Table of band gap and effective hole mass for crystals of space group R3m

The band gap and effective hole mass of 9 crystals of space group R3m are given below. These values come from calculations with LDA in FLEUR. The crystal structures were relaxed beforehand with PBE+D3(BJ).

\begin{tabular}{lrr}
\hline
crystal & band gap (eV) & hole mass (mₑ) \\
\hline
MoSe2 & 0.692 & 0.88 \\
Sc2Te2Se & 0.345 & 0.24 \\
Mo2TeSeS2 & 0.360 & 0.88 \\
TaBiC2 & 0.708 & 0.65 \\
ZnSiN2 & 0.801 & 0.62 \\
Zr2BrN2Cl & 1.537 & 0.96 \\
MoTeSe & 0.532 & 1.06 \\
Al2SeS & 1.156 & 0.48 \\
HgPbSe2 & 0.605 & 0.45 \\
\hline
\end{tabular}

- Look at the column for the effective hole mass. Its largest entry, 1.06 mₑ, is that of MoTeSe. Its smallest entry, 0.24 mₑ, is that of Sc2Te2Se.
- Sorting by the band gap does not put the effective hole mass in any clear order. The two quantities appear unrelated here.
- The mean effective hole mass depends on the group. It is 0.94 mₑ for the 3 crystals that contain molybdenum. It is 0.57 mₑ for those that do not.

The band gaps here come from LDA. Such band gaps are usually smaller than measured ones.